## Electron affinity, ionisation energy and minimum direct gap, computed for films that contain rubidium

We calculated electron affinity, ionisation energy and minimum direct gap for 7 films that contain rubidium with LDA, using VASP 6.6.1, and put the results in the table below. All structures had already been relaxed with r2SCAN before these calculations.

| crystal | crystal structure | film | electron affinity (eV) | ionisation energy (eV) | minimum direct gap (eV) |
|---|---|---|---|---|---|
| Rb2PdCl6(111) | Fm-3m | 22.8 Å | 5.680 | 6.845 | 1.19 |
| Rb2SnBr6(111) | Fm-3m | 18.4 Å | 5.235 | 6.486 | 1.25 |
| Rb2TeCl6(111) | Fm-3m | 18.3 Å | 3.848 | 6.343 | 2.58 |
| RbInTe2(101) | I4/mcm | 11.3 Å | 3.577 | 4.892 | 1.43 |
| RbCl(001) | rock salt | 10.0 Å | 1.687 | 6.232 | 4.54 |
| RbK2Cl3(010) | Immm | 9.5 Å | 1.660 | 6.337 | 4.68 |
| Rb2PdC2(11-20) | P-3m1 | 10.7 Å | 1.492 | 2.647 | 1.27 |

Roughly speaking, crystals with a higher ionisation energy tend to have a larger electron affinity too. RbK2Cl3(010) and RbInTe2(101) don't follow the trend. The ionisation energy of RbK2Cl3(010) is 6.337 eV, that of RbInTe2(101) 4.892 eV, yet RbK2Cl3(010) has the smaller electron affinity: 1.660 eV against 3.577 eV. The ionisation energy of Rb2TeCl6(111) is 6.343 eV, that of RbK2Cl3(010) is 6.337 eV, so hardly any difference. Their electron affinity, though, is 3.848 eV versus 1.660 eV.